We calculate the minimum optical phonon frequencies of 7 crystals that contain nickel with PBEsol in the unnamed plane-wave code, and the table below gives the results. Unlike the other columns, the mean atomic mass follows directly from the formula.

```
crystal              mean atomic mass (u)  min. optical phonon at Γ (cm⁻¹)
TiAlNiCu (F-43m)                    49.27                           132.43
Ni3N4 (Fd-3m)                       33.16                           209.46
Al4CoNiPt2 (Amm2)                   76.96                            48.18
NiAuPd4Sn2 (Pmmm)                  114.85                            71.04
CoNiMo2 (Pmmm)                      77.38                           125.63
NiCu2Ag (P4/mmm)                    73.41                           130.81
Al4Co3Ni2Ru3 (P2/m)                 58.78                            86.71
```

Ni3N4 has the highest minimum optical phonon frequency in the table, 209.46 cm⁻¹, and Al4CoNiPt2 has the lowest minimum optical phonon frequency, 48.18 cm⁻¹. We see mean atomic mass and minimum optical phonon frequency move in opposite directions in most rows: a crystal with a higher mean atomic mass usually has a lower minimum optical phonon frequency. The tendency does not hold for NiAuPd4Sn2 and Al4CoNiPt2. Although NiAuPd4Sn2 has the higher mean atomic mass of the two, 114.85 u against 76.96 u, its minimum optical phonon frequency of 71.04 cm⁻¹ is higher than the 48.18 cm⁻¹ of Al4CoNiPt2. Among the crystals that contain cobalt, 3 in all, the mean minimum optical phonon frequency is 86.84 cm⁻¹. For the rest it is 135.94 cm⁻¹. We find nearly the same mean atomic mass for Al4CoNiPt2 and CoNiMo2, 76.96 u and 77.38 u, while their values of minimum optical phonon frequency, 48.18 cm⁻¹ and 125.63 cm⁻¹, differ clearly. Calculations like these cannot tell whether every listed crystal can be made, and some exist only on paper.